**Defect formation energy, outward shift of the neighbours and maximum shift of a host atom of point defects in crystals that contain platinum**

This table gives defect formation energy, outward shift of the neighbours and maximum shift of a host atom for 13 point defects in crystals that contain platinum. Calculations done in VASP at the r2SCAN+D3(BJ) level.

```
crystal     crystal structure                                             defect  defect formation energy (eV)  mean outward shift of neighbours (Å)  max. shift of a host atom (Å)
PtSnSe3S                 P3m1                       Pt vacancy, cell of 23 atoms                          3.72                                 -0.11                           0.79
Pt3TeSe5                 P3m1                Se-on-Te antisite, cell of 36 atoms                         -0.17                                 -0.05                           0.12
Pt3TeSe4S                  Cm  Te-on-Se antisite (site 4 of 4), cell of 27 atoms                          0.28                                  0.01                           0.04
ZrPtSe2S2                P3m1  Se-on-S antisite (next to 3 Zr), cell of 24 atoms                          0.47                                  0.03                           0.03
PtSeS                   P-3m1                 Se-on-S antisite, cell of 24 atoms                          0.04                                  0.04                           0.09
HfPtSe2S2                  Pm                 S-on-Pt antisite, cell of 24 atoms                          2.28                                  0.04                           0.30
Pt3Se4S2                 P3m1         Pt vacancy (site 3 of 3), cell of 35 atoms                          4.10                                  0.07                           0.32
Pt5TeSe8S                P3m1         Pt vacancy (site 2 of 5), cell of 44 atoms                          3.18                                  0.07                           0.32
HfPtTe2Se2               P3m1                       Hf vacancy, cell of 23 atoms                          5.18                                  0.10                           0.37
PtSe2               CdI2 type                Se-on-Pt antisite, cell of 27 atoms                          2.72                                  0.13                           0.13
Pt5Te2Se8               P-3m1  Se-on-Pt antisite (site 1 of 3), cell of 45 atoms                          1.74                                  0.14                           0.21
ZrPtTeSe3                P3m1                Se-on-Pt antisite, cell of 24 atoms                          1.89                                  0.15                           0.20
PtS2                CdI2 type                       Pt vacancy, cell of 26 atoms                          2.34                                  0.23                           0.59
```

The maximum shift of a host atom of the Pt vacancy in PtSnSe3S is the largest here, 0.79 Å. That of the Se-on-S antisite in ZrPtSe2S2 is the smallest, 0.03 Å. Trend: larger maximum shift of a host atom, higher defect formation energy. It holds for most rows, not all. One case that does not fit: the Se-on-Te antisite in Pt3TeSe5 against the Se-on-S antisite in ZrPtSe2S2. The maximum shift of a host atom of the Se-on-Te antisite in Pt3TeSe5 is larger (0.12 Å against 0.03 Å). Its defect formation energy is lower (-0.17 eV against 0.47 eV).

The defect energies use the pure elements as the source and sink of atoms. All defects are neutral.